A table of crystals of 5 elements and their transverse speed of sound, static permittivity, shear modulus and Poisson's ratio

The table below lists the transverse speed of sound, static permittivity, shear modulus and Poisson's ratio of 13 crystals of 5 elements. All values were calculated with PBEsol in the unnamed plane-wave code.

```
crystal        structure  transverse speed of sound (km/s)  static relative permittivity  shear modulus (GPa)  Poisson's ratio
NaCdAgSiS4           I-4                               2.0                          8.36                 15.0            0.370
YScAlGaN4             Cm                               3.8                         29.02                 75.9            0.175
Sr2Li2SeSF2         P4mm                               2.9                         10.71                 32.5            0.240
Ca2LiMg2B3N6        Fmmm                               3.9                         17.26                 41.5            0.316
Na2H6SeSO10           P1                               2.2                          5.64                 12.1            0.293
RbKAlAgF6          F-43m                               1.9                         10.96                 15.0            0.376
ScGaSiGeO7            P1                               3.8                         11.31                 62.5            0.315
Mg3Zn2CdSe3S3       P31m                               2.2                          8.51                 19.3            0.351
MgZnAlCuTe4          I-4                               2.0                         10.57                 19.9            0.322
CaCu2SiSeS3           Cm                               2.2                         11.82                 19.1            0.370
CuAg2Se3C3N3          Cm                               1.6                          6.15                  8.8            0.385
KNaLi6Pb2O8           P1                               2.5                         12.53                 30.9            0.288
Mg3ZnCd2Se3S3       P31m                               2.1                          8.54                 17.6            0.358
```

As a general tendency, the shear modulus is higher where the static permittivity is higher. The trend is not followed by RbKAlAgF6 and Mg3Zn2CdSe3S3. The static permittivity of RbKAlAgF6 is higher (10.96, against 8.51 for Mg3Zn2CdSe3S3), while the shear modulus of RbKAlAgF6, at 15.0 GPa, is lower than the 19.3 GPa of Mg3Zn2CdSe3S3. Of all the crystals in the table, YScAlGaN4 has the highest static permittivity, 29.02, and Na2H6SeSO10 has the lowest, 5.64. On average, the static permittivity is 17.48 for the 3 crystals that contain nitrogen and 9.89 for the remaining ones.